### Results for crystals that contain aluminium: effective electron mass and volume per atom

The values of effective electron mass and volume per atom shown here for 17 crystals that contain aluminium were obtained from calculations with TPSS, run in VASP 6.6.1.

```
crystal             electron mass (mₑ)  volume per atom (Å³)
ZrAl2PbO6 (R32)                  1.318                10.491
AlBN2 (Pca2_1)                   0.678                 7.936
AlGaCu2O4 (P-3m1)                0.531                10.603
AlB5N6 (R3)                      0.452                 6.673
AlBN2 (R3m)                      0.415                 8.295
MgAl2O4 (spinel)                 0.366                 9.603
AlInP2 (R3m)                     0.319                23.317
AlGaO3 (C2/m)                    0.304                10.214
AlN (wurtzite)                   0.288                10.532
AlGa5N6 (R3)                     0.180                11.426
Mg2AlAgSe4 (I-42m)               0.176                25.897
ScAlBi2O6 (P4/mmm)               0.163                11.998
InAlN2 (Pmc2_1)                  0.162                12.988
AlGaSbP (Pmm2)                   0.153                24.845
Al2Ga3As5 (I-4m2)                0.068                23.275
AlGaIn4As3P3 (Cm)                0.041                25.688
AlGa2SbAs2 (I-4m2)               0.038                25.173
```

In effective electron mass, the table spans from AlGa2SbAs2, at 0.038 mₑ, up to ZrAl2PbO6, at 1.318 mₑ. There is a general tendency for a larger effective electron mass to go with a smaller volume per atom. The comparison of Mg2AlAgSe4 with Al2Ga3As5 runs against the tendency: the effective electron mass of Mg2AlAgSe4 is larger (0.176 mₑ against 0.068 mₑ), whereas its volume per atom is larger (25.897 Å³ against 23.275 Å³). The 3 crystals that contain arsenic have a mean effective electron mass of 0.049 mₑ, compared with 0.393 mₑ for the others.